## Bulk modulus, density and lattice parameter a across a set of crystals with the cubic Laves structure

The table lists 10 crystals with the cubic Laves structure together with their bulk modulus, density and lattice parameter a, as calculated with r2SCAN in the unnamed plane-wave code.

| crystal | bulk modulus (GPa) | density (g/cm³) | a (Å) |
|---|---|---|---|
| TaV2 | 208 | 10.50 | 7.0988 |
| TaNb2 | 190 | 10.97 | 7.6288 |
| ThPt2 | 185 | 17.42 | 7.8003 |
| ThNi2 | 140 | 12.05 | 7.2751 |
| LuAu2 | 125 | 15.59 | 7.8564 |
| ZrZn2 | 114 | 7.46 | 7.3397 |
| MgAg2 | 79 | 6.89 | 7.7352 |
| NaSb2 | 39 | 4.89 | 8.9771 |
| RbBi2 | 31 | 7.46 | 9.6426 |
| CsBi2 | 30 | 7.81 | 9.7855 |

As a rough rule here, the higher the bulk modulus, the smaller the lattice parameter a. Compare ThPt2 with ZrZn2. The bulk modulus is higher for ThPt2 (185 GPa against 114 GPa), but the lattice parameter a of ThPt2 is larger (7.8003 Å against 7.3397 Å). A further exception is TaNb2 compared with ThNi2. Although the bulk modulus of TaNb2 is higher (190 GPa versus 140 GPa), its lattice parameter a is larger (7.6288 Å versus 7.2751 Å). TaV2 comes out on top for bulk modulus with 208 GPa, while CsBi2 sits at the bottom with 30 GPa.